Calculated minimum direct gap and formation energy, crystals that contain hafnium

The following table holds minimum direct gap and formation energy of 12 crystals that contain hafnium, as computed with PBE in GPAW. The mean atomic mass follows from the formula of each crystal and is no output of the calculations.

```
crystal    structure  minimum direct gap (eV)  mean atomic mass (u)  formation energy (eV/atom)
ZrHfSi2O8        I-4                      4.4                  37.8                       -3.02
Ca2HfSnO6       I4/m                      4.0                  47.3                       -2.73
HfTiSi2O8      I-4m2                      2.6                  34.2                       -2.89
Zr2HfTiO8       Pmm2                      2.3                  44.7                       -3.25
Sr2HfTiO6       P4mm                      2.2                  49.8                       -3.19
HfMnO3           R3c                      2.2                  56.3                       -2.55
ZrHfSn2O6     P4/mmm                      1.8                  60.3                       -2.34
HfGe2SnO6     P4/mmm                      1.6                  53.8                       -1.54
HfGe3O8         Cmmm                      1.6                  43.7                       -1.99
HfCd4SnO8       P2/m                      0.9                  62.5                       -1.66
HfS2            Pa-3                      0.7                  80.9                       -1.30
HfSiTe4       Cmc2_1                      0.6                 119.5                       -0.43
```

- HfSiTe4 has the highest formation energy in the table, at -0.43 eV/atom, and Zr2HfTiO8 the lowest, at -3.25 eV/atom.
- The table shows the formation energy mostly running against the minimum direct gap: larger minimum direct gap, lower formation energy.
- Not every pair follows the pattern. For Ca2HfSnO6 and Sr2HfTiO6, the minimum direct gaps are 4.0 eV and 2.2 eV, so Ca2HfSnO6 has the larger minimum direct gap, yet the formation energies are -2.73 eV/atom and -3.19 eV/atom, and the formation energy of Ca2HfSnO6 is the higher one.
- One more counterexample comes from ZrHfSi2O8 and Zr2HfTiO8. For minimum direct gap, we get 4.4 eV for ZrHfSi2O8 and 2.3 eV for Zr2HfTiO8. For formation energy, we get -3.02 eV/atom for ZrHfSi2O8 and -3.25 eV/atom for Zr2HfTiO8. So ZrHfSi2O8 has the larger minimum direct gap but the higher formation energy.
- We split the table: 3 crystals contain titanium and average -3.11 eV/atom for the formation energy, the remaining ones -1.95 eV/atom.